### Calculated mean nearest-neighbour distances for crystals of space group P2

For 9 crystals of space group P2 the table gives mean nearest-neighbour distances. The numbers were calculated with PET-OMat-S, run in UPET. No calculation is needed for the mean atomic mass, since the formula fixes it.

| crystal | mean atomic mass (u) | mean nearest-neighbour distance (Å) |
|---|---|---|
| GeSnBi2Sb2Te8 | 134 | 2.9300 |
| HfTa2Si2Ge4 | 99 | 2.6406 |
| Cd6TeSe3S2 | 92 | 2.6655 |
| Zn6TeSe3S2 | 68 | 2.4643 |
| HfSn3O8 | 55 | 2.0592 |
| YScTa2O8 | 52 | 1.9811 |
| ZrSn3O8 | 48 | 2.0629 |
| TiSn3O8 | 44 | 2.0074 |
| ZrHfTi2O8 | 41 | 1.9255 |

A larger mean nearest-neighbour distance usually comes with a higher mean atomic mass here, with some exceptions. Cd6TeSe3S2 breaks this: its mean nearest-neighbour distance is larger than that of HfTa2Si2Ge4, 2.6655 Å against 2.6406 Å, yet its mean atomic mass is lower, 92 u against 99 u. TiSn3O8 2.0074 Å, ZrSn3O8 2.0629 Å, HfSn3O8 2.0592 Å: going down the group, the mean nearest-neighbour distance does not move in one direction.